# Calculated refractive index and band gap of crystals of space group C222 that contain oxygen

This table gives calculated values, not measured ones: the refractive index and band gap of 11 crystals of space group C222 that contain oxygen, obtained with PBEsol in VASP 6.6.1.

\begin{tabular}{lrr}
\hline
crystal & long-wavelength refractive index & band gap (eV) \\
\hline
Ge3SnO8 & 2.03 & 1.73 \\
La4Te2SO3 & 2.77 & 1.85 \\
Sc2TaNbO8 & 2.25 & 2.33 \\
Ti3GeO8 & 2.45 & 2.38 \\
HfSn3O8 & 2.02 & 2.43 \\
Hf3TiO8 & 2.17 & 3.05 \\
Ti2GeO6 & 1.80 & 3.75 \\
TiSi2O6 & 1.66 & 4.21 \\
HfSi3O8 & 1.90 & 4.79 \\
HfSi2O6 & 1.58 & 4.96 \\
Si2CO6 & 1.61 & 5.87 \\
\hline
\end{tabular}

Where the band gap is larger, the refractive index is mostly lower. The tendency does not hold between Ti3GeO8 and Ge3SnO8: the band gap is 2.38 eV for Ti3GeO8 and 1.73 eV for Ge3SnO8, but the refractive index is 2.45 for Ti3GeO8 and 2.03 for Ge3SnO8, so Ti3GeO8 has the higher refractive index. Of all entries, Si2CO6 reaches the largest band gap (5.87 eV), while Ge3SnO8 shows the smallest (1.73 eV). Averaged over the 4 crystals that contain silicon, the band gap is 4.96 eV, compared with 2.50 eV for the rest.